**Computed mean nearest-neighbour distance and shear modulus of crystals of space group Cmc2_1**

The mean nearest-neighbour distance and shear modulus of 10 crystals of space group Cmc2_1 were determined by PET-OMat-S calculations in UPET and are presented below.

```
crystal,mean nearest-neighbour distance (Å),shear modulus (GPa)
PdPt2Te3,2.7369,13
Na6ZnSe2S2,2.6592,12
Al2InAs3,2.5109,33
Pd3PtSi4,2.4471,58
Al2InP3,2.4119,41
CoPt3Si4,2.3576,76
GaIn2N3,2.0745,65
AlIn2N3,1.9985,69
Al2InN3,1.9441,100
MoCS,1.9022,134
```

The mean nearest-neighbour distance generally runs counter to the shear modulus, being smaller in crystals whose shear modulus is higher. One departure from the trend concerns PdPt2Te3 and Na6ZnSe2S2: the shear modulus of PdPt2Te3 is higher (13 GPa versus 12 GPa), yet its mean nearest-neighbour distance (2.7369 Å) is larger than that of Na6ZnSe2S2 (2.6592 Å). The shear modulus ranges from 12 GPa for Na6ZnSe2S2 to 134 GPa for MoCS.